# Computed band gaps for crystals that contain gallium

The following table holds band gaps of 10 crystals that contain gallium, as computed with LDA in Quantum ESPRESSO. We take structures that were relaxed beforehand with PBEsol, not with the method of these calculations. The column of mean atomic mass comes from the chemical formula alone.

\begin{tabular}{lrr}
\hline
crystal & band gap (eV) & mean atomic mass (u) \\
\hline
Ga2InSb3 (P3m1) & 0.0 & 103 \\
GaInN2 (Pmc2\_1) & 0.6 & 53 \\
GaCoCuRu (P4mm) & 0.0 & 73 \\
AlGa2InAsP3 (Pm) & 0.9 & 56 \\
Ga2InP3 (P3m1) & 0.5 & 58 \\
GaAlN2 (Pmn2\_1) & 3.0 & 31 \\
AlGa3As2P2 (P-4m2) & 1.0 & 56 \\
AlGaAg2O4 (C2/m) & 0.3 & 47 \\
GaSb (Cmcm) & 0.0 & 96 \\
Ga4SbAs2P (Pm) & 0.0 & 73 \\
\hline
\end{tabular}

Mean band gap: 1.3 eV for the 4 crystals that contain aluminium, 0.2 eV for all others. The table shows the mean atomic mass mostly running against the band gap: larger band gap, lower mean atomic mass. Compare AlGa2InAsP3 with AlGaAg2O4: the band gap of AlGa2InAsP3 is larger (0.9 eV against 0.3 eV), and still its mean atomic mass is higher, at 56 u against 47 u.

These calculations do not show whether all of these crystals can be made, and some exist only on paper.